### Table of minimum direct gaps for crystals that contain sulfur

Listed here are minimum direct gaps for 9 crystals that contain sulfur. They were obtained from calculations with VASP at the r2SCAN+rVV10 level. The calculations were performed on structures previously relaxed with r2SCAN. The column of mean atomic mass is included for reference and is determined by composition alone.

| crystal | minimum direct gap (eV) | mean atomic mass (u) |
|---|---|---|
| MgZnS2 (R3m) | 3.0 | 38.45 |
| MgPbS2 (Pmmn) | 1.8 | 73.91 |
| TiSn3Se4S4 (C2/m) | 0.5 | 70.68 |
| TlBS3 (P2_1/c) | 2.2 | 62.27 |
| ZrHfSn2S8 (C2/m) | 0.7 | 63.63 |
| CdPbSeS (P3m1) | 1.2 | 107.66 |
| ZnS (P6_3mc) | 2.7 | 48.72 |
| Ga2In6Te7S (Amm2) | 0.2 | 109.60 |
| ZrS2 (Pca2_1) | 1.5 | 51.78 |

The mean atomic mass and the minimum direct gap broadly move in opposite directions: a higher mean atomic mass usually comes with a smaller minimum direct gap. The tendency does not hold for MgPbS2 compared with ZrHfSn2S8. With a higher mean atomic mass (73.91 u, against 63.63 u for ZrHfSn2S8), MgPbS2 has a larger minimum direct gap, 1.8 eV against 0.7 eV. At the upper end of the minimum direct gap range is MgZnS2 with 3.0 eV. At the lower end is Ga2In6Te7S with 0.2 eV.